### Crystals of space group C2/m: calculated Debye temperature and minimum optical phonon frequency

Calculations with UPET at the PET-OMat-S level yielded the Debye temperature and minimum optical phonon frequency reported below for 13 crystals of space group C2/m.

| crystal | elastic Debye temperature (K) | min. optical phonon at Γ (cm⁻¹) |
|---|---|---|
| WSi3O8 | 805.1 | 170.98 |
| NbMo5N6 | 730.9 | 150.27 |
| CoNi5 | 494.7 | 144.05 |
| Fe3Ni2Pt | 370.9 | 124.10 |
| Ti3V3C2N4 | 806.1 | 119.53 |
| Al5CoNi2Rh2 | 404.8 | 119.44 |
| FeNi4Pd2 | 404.2 | 107.15 |
| YIn5N6 | 469.9 | 104.40 |
| NiWSi4 | 406.5 | 87.53 |
| Ta3VC4 | 562.7 | 50.31 |
| ZnCuS2 | 272.8 | −39.53 |
| AlGaSe3 | 288.1 | −63.95 |
| TaNb3P4 | 366.3 | −87.99 |

- Of all entries, Ti3V3C2N4 shows the highest Debye temperature, 806.1 K, and ZnCuS2 the lowest, 272.8 K.
- A higher minimum optical phonon frequency is mostly found in crystals whose Debye temperature is also higher.
- Not all pairs follow the trend. For Ta3VC4, the Debye temperature is higher than for Fe3Ni2Pt (562.7 K against 370.9 K), while the minimum optical phonon frequency of Ta3VC4 (50.31 cm⁻¹) is lower than that of Fe3Ni2Pt (124.10 cm⁻¹).
- A mean Debye temperature of 669.0 K is found for the 3 crystals that contain nitrogen, against 437.6 K for the remaining crystals.
- Although Fe3Ni2Pt and TaNb3P4 have nearly the same Debye temperature (370.9 K and 366.3 K), their minimum optical phonon frequencies differ clearly, at 124.10 cm⁻¹ and −87.99 cm⁻¹.

In the phonon frequencies listed in this table, negative values denote imaginary frequencies, which indicate that the structure is not stable in this form.